Using PBE as implemented in VASP 6.6.1, we computed the minimum optical phonon frequency, maximum zone-centre phonon frequency without LO shift and mean nearest-neighbour distance of 7 crystals of space group R-3m. The table below summarizes these values.

```
crystal  min. optical phonon at Γ (cm⁻¹)  max. phonon at Γ, no LO shift (cm⁻¹)  mean nearest-neighbour distance (Å)
MgCN2                                250                                  2120                                1.479
CsS2O6                              -491                                   733                                1.849
MgNiO2                               221                                   522                                2.110
TaNbB2                               183                                   684                                2.302
LiSbO2                              -207                                   408                                2.339
Al5Ni2                                67                                   355                                2.522
LiSbSe2                               37                                   232                                2.846
```

There is a broad tendency for the mean nearest-neighbour distance to be smaller in crystals whose maximum zone-centre phonon frequency without LO shift is higher. Compare TaNbB2 with MgNiO2. The maximum zone-centre phonon frequency without LO shift is higher for TaNbB2 (684 cm⁻¹ against 522 cm⁻¹), but the mean nearest-neighbour distance of TaNbB2 is larger (2.302 Å against 2.110 Å). Of all the entries, LiSbSe2 reaches the largest mean nearest-neighbour distance, 2.846 Å, whereas MgCN2 shows the smallest, 1.479 Å. In the phonon table, negative frequencies stand for imaginary modes, which indicate that the structure is not stable in this form.